**Crystals of space group P-3m1: formation energy, density of states near the Fermi level, band gap and volume per atom**

The table covers 6 crystals of space group P-3m1. For each one it lists the formation energy, density of states near the Fermi level, band gap and volume per atom, as calculated in SIESTA 5.4.2 with optB88-vdW.

| crystal | formation energy (eV/atom) | DOS within 0.2 eV of the Fermi level (states/eV per atom) | band gap (eV) | volume per atom (Å³) |
|---|---|---|---|---|
| Ga2Ge2Te5 | -0.17 | 0.4 | 0.000 | 28.3 |
| Ga2Ge2Se5 | -0.40 | 0.1 | 0.000 | 23.2 |
| Ga2Ge2S5 | -0.67 | 0.1 | 0.000 | 20.0 |
| WMoN2 | -0.69 | 0.5 | 0.000 | 10.3 |
| WMo3N4 | -0.73 | 0.4 | 0.000 | 10.2 |
| TaMo3N4 | -0.92 | 0.4 | 0.000 | 10.4 |

Of all the crystals listed, Ga2Ge2Te5 has the largest volume per atom (28.3 Å³) and WMo3N4 the smallest (10.2 Å³). You will see that volume per atom and formation energy tend to rise together: where the volume per atom is larger, the formation energy is mostly higher as well. A counterexample is TaMo3N4, which has a larger volume per atom than WMoN2 (10.4 Å³ against 10.3 Å³) and still a formation energy that is lower (-0.92 eV/atom against -0.69 eV/atom). The series Ga2Ge2S5 20.0 Å³, Ga2Ge2Se5 23.2 Å³, Ga2Ge2Te5 28.3 Å³ swaps one element for its heavier neighbour in the same group, and the volume per atom rises throughout.